**Calculated surface energy, work function and mean nearest-neighbour distance for films with (100) faces that contain arsenic**

This memo covers 16 films with (100) faces that contain arsenic. For each one the table gives the surface energy, work function and mean nearest-neighbour distance, calculated with PBE in GPAW 26.7.0.

| crystal | crystal structure | film | surface energy (J/m²) | work function (eV) | mean nearest-neighbour distance (Å) |
|---|---|---|---|---|---|
| TiSnAs2Te2(100) | Imm2 | 5.5 Å | 0.282 | 4.675 | 2.71 |
| TaAsP(100) | C2/m | 4.0 Å | 1.068 | 5.138 | 2.52 |
| LaIr2As2(100) | P4/nmm | 8.7 Å | 0.918 | 3.956 | 2.59 |
| VAs(100) | Pnma | 11.7 Å | 2.175 | 4.741 | 2.47 |
| NbAs2(100) | C2/m | 16.4 Å | 1.432 | 4.723 | 2.63 |
| CoPdAs(100) | Pnma | 13.0 Å | 1.367 | 4.836 | 2.39 |
| Ti2AlAs(100) | Imm2 | 5.1 Å | 1.423 | 3.683 | 2.55 |
| NbAs(100) | I4_1md | 3.5 Å | 1.695 | 4.830 | 2.53 |
| Cs2ZrAsP(100) | Immm | 10.4 Å | 0.196 | 2.791 | 2.92 |
| Ca2As(100) | I4/mmm | 9.2 Å | 0.530 | 2.541 | 2.97 |
| RuAs2(100) | Pnnm | 8.2 Å | 1.939 | 4.783 | 2.42 |
| NbAsP(100) | C2/m | 4.0 Å | 1.331 | 4.365 | 2.54 |
| CoAsP(100) | P2_1 | 10.4 Å | 1.002 | 4.940 | 2.25 |
| Nb2As3P(100) | C2/m | 13.8 Å | 0.957 | 4.913 | 2.63 |
| Ga5Sb2As3(100) | C2 | 4.7 Å | 0.761 | 4.107 | 2.59 |
| TaSiAs(100) | P4/nmm | 7.0 Å | 1.882 | 4.481 | 2.58 |

The data show an inverse link between work function and mean nearest-neighbour distance, although some crystals may not follow it. Not every crystal fits. Compared with NbAsP(100), Nb2As3P(100) has a larger work function (4.913 eV versus 4.365 eV) but a larger mean nearest-neighbour distance (2.63 Å versus 2.54 Å). The same happens with TiSnAs2Te2(100) and Ti2AlAs(100). Although TiSnAs2Te2(100) has the larger work function (4.675 eV versus 3.683 eV), its mean nearest-neighbour distance is larger: 2.71 Å against 2.55 Å for Ti2AlAs(100).